# Calculated mean nearest-neighbour distance, Debye temperature, longitudinal speed of sound and effective hole mass of crystals of space group Cm that contain sulfur

For 8 crystals of space group Cm that contain sulfur, the mean nearest-neighbour distance, Debye temperature, longitudinal speed of sound and effective hole mass were calculated with PBE, using VASP. The values are given in the table below. Some of the crystals considered here exist only on paper, and calculations of this kind give no indication of whether all of them can be made.

\begin{tabular}{lrrrr}
\hline
crystal & mean nearest-neighbour distance (Å) & elastic Debye temperature (K) & longitudinal speed of sound (km/s) & hole mass (mₑ) \\
\hline
Rb2K2Se3S3 & 2.69 & 162.3 & 2.75 & 2.48 \\
La4S5O & 2.68 & 253.2 & 4.46 & 0.73 \\
Cd4TeSe2S & 2.65 & 178.2 & 3.46 & 0.16 \\
Cd3HgSe2S2 & 2.61 & 182.1 & 3.50 & 0.17 \\
Zn6Se5S & 2.44 & 279.1 & 4.42 & 0.24 \\
ZnCdHgS3 & 2.43 & 225.8 & 3.95 & 0.22 \\
Zn2CdHgS4 & 2.41 & 243.8 & 4.14 & 0.31 \\
Zn3CdSeS3 & 2.39 & 283.0 & 4.62 & 0.36 \\
\hline
\end{tabular}

- As a rule, the crystals with the higher Debye temperature are also those with the higher longitudinal speed of sound.
- An exception is found in Zn6Se5S and La4S5O: Zn6Se5S has the higher Debye temperature of the two (279.1 K against 253.2 K), yet its longitudinal speed of sound is lower than that of La4S5O (4.42 km/s against 4.46 km/s).
- Zn3CdSeS3 is found to have the highest Debye temperature in the table (283.0 K), while Rb2K2Se3S3 has the lowest (162.3 K).